Each row of the table is one of 14 crystals of space group P3m1, with its volume per atom, density and formation energy as obtained from PBE calculations in VASP 6.6.1.

| crystal | volume per atom (Å³) | density (g/cm³) | formation energy (eV/atom) |
|---|---|---|---|
| BaLiLaHf3O9 | 14.25 | 7.48 | -3.2824 |
| MgSn2O3 | 18.21 | 4.71 | -1.4608 |
| Mg6SeS5 | 23.66 | 2.25 | -1.3877 |
| Sc2GaN3 | 13.64 | 4.09 | -1.2323 |
| Hf2TaC2N | 11.87 | 13.43 | -1.1078 |
| BeSiN2 | 8.56 | 3.16 | -1.0596 |
| Mg2Zn2TeS3 | 23.93 | 3.50 | -0.9025 |
| Al8P3N5 | 13.90 | 2.83 | -0.8240 |
| HfTi3Al2C2 | 14.71 | 5.65 | -0.7189 |
| NaCu4SO3 | 12.90 | 5.11 | -0.4431 |
| MgSiP2 | 21.71 | 2.19 | -0.2336 |
| AlGa2In3Sb6 | 33.29 | 5.16 | -0.1098 |
| VSi2C3 | 10.84 | 3.66 | -0.1080 |
| In3CuAg2Au9 | 20.75 | 12.79 | -0.0302 |

In this table, the density and the volume per atom show no clear relation to each other. The relation used here is that density equals the mean atomic mass divided by the volume per atom. When mass is given in u and volume in Å³, a factor of 1.6605 converts this to g/cm³.